Formation energy, density and volume per atom of crystals of space group P6_3/mmc

The formation energy, density and volume per atom of 12 crystals of space group P6_3/mmc were calculated with PBE in SIESTA 5.4.2, and the results are collected in the following table. Only the mean atomic mass does not stem from the calculations, since the formula already determines it.

| crystal | formation energy (eV/atom) | density (g/cm³) | mean atomic mass (u) | volume per atom (Å³) |
|---|---|---|---|---|
| CrWN2 | -0.60 | 11.7 | 66 | 9.4 |
| TaMoN2 | -0.86 | 12.0 | 76 | 10.5 |
| HfMo2N3 | -0.87 | 10.6 | 69 | 10.7 |
| Mn3Ir | -0.15 | 12.7 | 89 | 11.7 |
| TiC | -0.68 | 4.1 | 30 | 12.2 |
| Ni3Sn | -0.13 | 9.3 | 74 | 13.2 |
| LiCuS | -0.69 | 3.7 | 34 | 15.1 |
| CdCuSi | 0.24 | 6.5 | 68 | 17.3 |
| Hf2SnC | -0.80 | 11.5 | 122 | 17.7 |
| CaAuAs | -0.87 | 7.5 | 104 | 23.2 |
| BaTiS3 | -1.90 | 4.0 | 56 | 23.2 |
| KLiS | -1.27 | 1.8 | 26 | 23.4 |

- The volume per atom is largest for KLiS, at 23.4 Å³, and smallest for CrWN2, at 9.4 Å³.
- There is a general tendency for the density to be lower in crystals whose volume per atom is larger, even if not every pair follows it.
- Hf2SnC and TiC go against this tendency. Hf2SnC has the larger volume per atom (17.7 Å³ against 12.2 Å³), yet its density is higher: 11.5 g/cm³ against 4.1 g/cm³.
- Why is Hf2SnC denser than TiC when its atoms have more room? The answer is the mass of those atoms. With a mean atomic mass of 122 u, against 30 u for TiC, the numerator in mean atomic mass over volume per atom grows by more than the denominator, and the density of Hf2SnC comes out higher.

As a rule, PBE overestimates volumes slightly, so the densities it gives are slightly lower than measured ones.